# Maximum atomic spin moment and degree of spin polarisation near the Fermi level of crystals of space group P4/mmm

Calculated maximum atomic spin moment and degree of spin polarisation near the Fermi level for 10 crystals of space group P4/mmm follow. Method: r2SCAN, program: VASP. These calculations start from structures relaxed with PBEsol. Unlike the other columns, mean atomic mass is fixed by the formula.

```
crystal     max. spin moment of an atom (μB)  mean atomic mass (u)  degree of spin polarisation (%)
La2ScRuO6                                0.8                 51.98                             95.1
La2NiSiO6                                1.5                 46.06                             69.4
ZnFe2Ni                                  2.8                 58.94                             40.9
Al5NiW2                                  0.5                 70.16                             66.3
Mn3Zn4W                                  3.6                 76.27                             14.2
MnFe2NiPt2                               3.9                102.58                             51.4
NiCu                                     0.8                 61.12                             55.3
VMn2FeO6                                 4.6                 31.27                             31.6
Al5CoW2                                  1.7                 70.19                             63.4
LiErAg2                                  2.7                 97.48                             62.6
```

VMn2FeO6 has the largest maximum atomic spin moment, 4.6 μB. Al5NiW2 has the smallest, 0.5 μB. Maximum atomic spin moment and degree of spin polarisation near the Fermi level tend to move in opposite directions: where maximum atomic spin moment is larger, degree of spin polarisation near the Fermi level is usually lower. Compare Al5CoW2 and NiCu: maximum atomic spin moment is 1.7 μB and 0.8 μB, degree of spin polarisation near the Fermi level is 63.4 % and 55.3 %. So Al5CoW2 has the larger maximum atomic spin moment but the higher degree of spin polarisation near the Fermi level. Mean maximum atomic spin moment: 4.0 μB for the 3 crystals that contain manganese, 1.5 μB for the rest.